## Ionisation energy, minimum direct gap and electron affinity for a set of films that contain aluminium

Below, 10 films that contain aluminium are listed together with their ionisation energy, minimum direct gap and electron affinity. All values were obtained from calculations with r2SCAN+rVV10 in VASP. The crystal structures had previously been relaxed with PBE.

```
crystal            crystal structure                    film  ionisation energy (eV)  minimum direct gap (eV)  electron affinity (eV)
AlGa2N3(11-20)                  P3m1                   6.4 Å                    6.01                     2.19                     3.9
AlGa2Sb2As(010)                 Imm2                   8.6 Å                    4.92                     1.02                     4.0
Al4SbAsP2(010)                    Cm                   6.1 Å                    5.49                     0.40                     5.1
Sc2AlN3(10-10)                     –  8 Å, Sc at the surface                    4.05                     1.07                     3.0
GaAlSb2(11-20)                  P3m1                   4.4 Å                    5.45                     1.64                     3.8
AlIn3P4(010)                      Cm                   6.2 Å                    5.60                     1.02                     4.7
GaAlN2(11-20)                   P3m1                   4.8 Å                    5.69                     1.86                     3.8
AlAs(110)                zinc blende                   8.1 Å                    5.68                     2.00                     4.2
Al3GaSb3As(11-20)                R3m                   4.3 Å                    5.41                     1.77                     3.7
AlNO4(100)                       I-4                   9.2 Å                    7.72                     3.21                     4.6
```

In most cases, the ionisation energy is higher where the minimum direct gap is larger. One departure is seen for Sc2AlN3(10-10), whose minimum direct gap of 1.07 eV is larger than the 0.40 eV of Al4SbAsP2(010), while its ionisation energy of 4.05 eV is lower than the 5.49 eV of Al4SbAsP2(010). For the 4 crystals that contain nitrogen, the mean minimum direct gap amounts to 2.08 eV. For all others it is 1.31 eV.